The table lists transverse speed of sound, Young's modulus and volume per atom for 11 crystals that contain chlorine, all calculated with PET-MAD-S 1.6 in UPET 0.3.1.

```
crystal               structure  transverse speed of sound (km/s)  Young's modulus (GPa)  volume per atom (Å³)
Na2LiSc3N3Cl3                Cm                              3.86                 108.94                  15.5
Cs2LiLaCl6                Fm-3m                              1.81                  28.14                  30.7
BaCl2                  fluorite                              1.89                  33.00                  32.9
CsKClF                   P4/mmm                              1.77                  23.25                  32.9
LiBiPCl                  Pmn2_1                              1.76                  36.82                  24.1
CsCdCl3        cubic perovskite                              2.05                  43.57                  29.0
Cs2YAgCl6                P4/mmm                              1.81                  29.36                  32.0
Pb2NCl                     R-3m                              1.33                  41.13                  22.9
LuYCl6                    Fm-3m                              2.49                  44.98                  35.7
CsKICl                      R3m                              1.45                  17.49                  43.0
Cs2TeICl5                  I4mm                              1.28                  15.13                  35.4
```

In crystals whose Young's modulus is higher, the transverse speed of sound is mostly higher. Pb2NCl goes against this: its Young's modulus is higher than that of Cs2LiLaCl6 (41.13 GPa against 28.14 GPa), yet its transverse speed of sound of 1.33 km/s is lower than the 1.81 km/s of Cs2LiLaCl6. The same happens with LiBiPCl against Cs2YAgCl6. LiBiPCl shows the higher Young's modulus, 36.82 GPa to 29.36 GPa, while its transverse speed of sound of 1.76 km/s is lower than the 1.81 km/s of Cs2YAgCl6.